**Table of volume per atom, band gap and formation energy for crystals of space group C2/c that contain oxygen**

Below are 8 crystals of space group C2/c that contain oxygen with their volume per atom, band gap and formation energy. The values come from r2SCAN calculations in VASP.

| crystal | volume per atom (Å³) | band gap (eV) | formation energy (eV/atom) |
|---|---|---|---|
| CaSi2O5 | 10.1 | 5.797 | -3.1524 |
| CaPb2O5 | 15.5 | 0.800 | -1.5057 |
| Y2Ge2O7 | 14.1 | 4.649 | -2.8787 |
| LuAlSi2O7 | 11.3 | 5.073 | -3.2462 |
| CaGe2O5 | 11.5 | 3.362 | -2.3180 |
| InCuW2O8 | 11.6 | 0.806 | -2.0119 |
| CaSn2O5 | 14.1 | 2.242 | -2.1627 |
| Al2Si2O7 | 10.5 | 6.076 | -3.1976 |

At 15.5 Å³, the volume per atom of CaPb2O5 is the largest in the table. That of CaSi2O5, 10.1 Å³, is the smallest. There is a general tendency for the band gap to decrease as the volume per atom increases. Y2Ge2O7 and InCuW2O8 go against this: Y2Ge2O7 has the larger volume per atom (14.1 Å³ against 11.6 Å³), yet its band gap is larger (4.649 eV against 0.806 eV). In the series CaSi2O5 10.1 Å³, CaGe2O5 11.5 Å³, CaSn2O5 14.1 Å³, CaPb2O5 15.5 Å³, only one element changes, going down a group, and the volume per atom rises at each step.